# Films with (100) faces: computed work function, density of states near the Fermi level and surface energy

Below are 10 films with (100) faces with their work function, density of states near the Fermi level and surface energy. The values were calculated with LDA, using GPAW.

```
crystal          crystal structure    film  work function (eV)  DOS within 0.2 eV of the Fermi level (states/eV per atom)  surface energy (J/m²)
Ti2Ni2SiGe(100)             Pmn2_1   5.5 Å                 4.8                                                       1.23                  2.791
WMoSi4(100)                   C2/m   3.9 Å                 4.6                                                       1.18                  2.684
VIrO4(100)                    Cmmm   6.3 Å                 6.3                                                       0.82                  1.216
TiGe2(100)                    Fddd   3.7 Å                 4.3                                                       0.73                  1.766
TiSi(100)                     Cmmm   7.2 Å                 4.2                                                       0.69                  1.843
HfTiSi3Ge(100)                  C2   4.3 Å                 4.3                                                       0.58                  1.766
MgSn(100)                     Pmmn  10.6 Å                 4.0                                                       0.44                  0.639
Cu3Sn(100)                    Pmmn   6.3 Å                 4.9                                                       0.36                  1.226
Ta5VC6(100)                   C2/m  19.8 Å                 4.0                                                       0.31                  1.711
Ag3Sn(100)                    Pmmn   9.5 Å                 4.8                                                       0.24                  0.854
```

- Of the crystals in the table, Ti2Ni2SiGe(100) has the highest density of states near the Fermi level, 1.23 states/eV per atom, and Ag3Sn(100) the lowest density of states near the Fermi level, 0.24 states/eV per atom.
- Crystals with a higher surface energy mostly have a higher density of states near the Fermi level as well, though not without exceptions.
- Compare HfTiSi3Ge(100) with VIrO4(100): surface energy 1.766 J/m² against 1.216 J/m², density of states near the Fermi level 0.58 states/eV per atom against 0.82 states/eV per atom. The surface energy of HfTiSi3Ge(100) is higher, and still its density of states near the Fermi level is lower.
- VIrO4(100) and Cu3Sn(100) have nearly the same surface energy (1.216 J/m² and 1.226 J/m²) but clearly different densities of states near the Fermi level (0.82 states/eV per atom and 0.36 states/eV per atom).